**Calculated density, effective hole mass and band gap of crystals of four elements**

For 12 crystals of four elements, the density, effective hole mass and band gap were calculated with optB88-vdW using VASP, and the values are given below. The mean atomic mass in the table is not a result of the calculations but follows from the formula. It should be kept in mind that the possibility of making all of these crystals is not shown by such calculations. Some of them exist only on paper.

| crystal | mean atomic mass (u) | density (g/cm³) | hole mass (mₑ) | band gap (eV) |
|---|---|---|---|---|
| AlInCu2Te4 (I-4) | 97.4 | 5.473 | 0.132 | 0.4 |
| Cs2SnPbCl6 (P4/mmm) | 80.4 | 3.788 | 0.147 | 1.3 |
| AlGaSbAs (I2_12_12_1) | 73.3 | 4.579 | 0.095 | 0.5 |
| GaBAsN (Amm2) | 42.4 | 4.173 | 0.290 | 1.4 |
| YScAlN3 (P3m1) | 33.8 | 4.890 | 0.436 | 0.4 |
| Ga4SeC2S (I-4) | 51.7 | 5.104 | 0.274 | 1.5 |
| Al4SeC2S (I-4) | 30.4 | 3.138 | 0.447 | 1.6 |
| CaPbB4C4 (I422) | 33.9 | 4.849 | 0.442 | 0.4 |
| YScGaN3 (P3m1) | 40.9 | 5.712 | 0.643 | 0.9 |
| Al2InAsP2 (P3m1) | 50.9 | 3.611 | 0.246 | 1.4 |
| In4SeC2S (I-4) | 74.3 | 5.631 | 0.087 | 0.3 |
| NaLiNb2O6 (R3) | 31.2 | 4.416 | 2.507 | 3.1 |

Where the effective hole mass is larger, the mean atomic mass is mostly lower. Against the trend, a larger effective hole mass is found for AlInCu2Te4 than for In4SeC2S (0.132 mₑ and 0.087 mₑ), whereas the mean atomic mass of AlInCu2Te4 is higher: 97.4 u, compared with 74.3 u. A further exception is found for Cs2SnPbCl6 and AlGaSbAs: the effective hole mass of Cs2SnPbCl6 is larger (0.147 mₑ against 0.095 mₑ), yet its mean atomic mass is higher (80.4 u against 73.3 u). The largest effective hole mass in the table is found for NaLiNb2O6 (2.507 mₑ), the smallest for In4SeC2S (0.087 mₑ). A steady fall of the effective hole mass is found down the group in the series Al4SeC2S 0.447 mₑ, Ga4SeC2S 0.274 mₑ, In4SeC2S 0.087 mₑ.